# Table: mean nearest-neighbour distance and surface energy for films that contain oxygen

We look at 19 films that contain oxygen in this table. The columns hold the mean nearest-neighbour distance and surface energy. Every value was calculated with UPET using PET-OMAD-S.

| crystal | crystal structure | film | mean nearest-neighbour distance (Å) | surface energy (J/m²) |
|---|---|---|---|---|
| Zn2GeO4(110) | I-42d | 12.6 Å | 1.811 | 0.91 |
| NiO(101) | P4_2/mmc | 12.1 Å | 1.834 | 1.18 |
| TiO2(010) | Pbca | 9.2 Å | 1.835 | 0.98 |
| SrCaO4(100) | I422 | 7.3 Å | 1.814 | 0.99 |
| ZnBeO2(110) | I-42d | 7.6 Å | 1.677 | 1.26 |
| TaWO4(100) | Cmmm | 10.5 Å | 1.959 | 1.53 |
| La2SO6(001) | C2/c | 4.0 Å | 1.832 | 0.50 |
| HfO2(001) | Pbca | 15.2 Å | 2.041 | 1.72 |
| LaYO3(11-20) | P-3m1 | 7.6 Å | 2.220 | 1.06 |
| CoAgO2(11-20) | R-3m | 8.5 Å | 1.906 | 1.54 |
| CdO(110) | rock salt | 5.0 Å | 2.288 | 1.39 |
| ZnO(001) | rock salt | 6.4 Å | 2.114 | 0.70 |
| LaTaO4(010) | Cmc2_1 | 22.5 Å | 2.031 | 0.45 |
| Y3AlO6(010) | Cm | 6.9 Å | 2.001 | 0.83 |
| MgTi2O5(001) | Cmcm | 5.1 Å | 1.808 | 1.36 |
| RuWO4(100) | Cmmm | 13.5 Å | 1.913 | 1.42 |
| TiWO4(100) | I-4m2 | 3.9 Å | 1.835 | 0.87 |
| Sc2TeSeO(11-20) | R3m | 3.7 Å | 2.315 | 0.52 |
| TaInO4(001) | P2/c | 10.3 Å | 1.940 | 1.44 |

In this set, Sc2TeSeO(11-20) has the largest mean nearest-neighbour distance: 2.315 Å. ZnBeO2(110) lies at the other end, with 1.677 Å. Look at the surface energy and mean nearest-neighbour distance columns side by side. No clear trend appears in this set.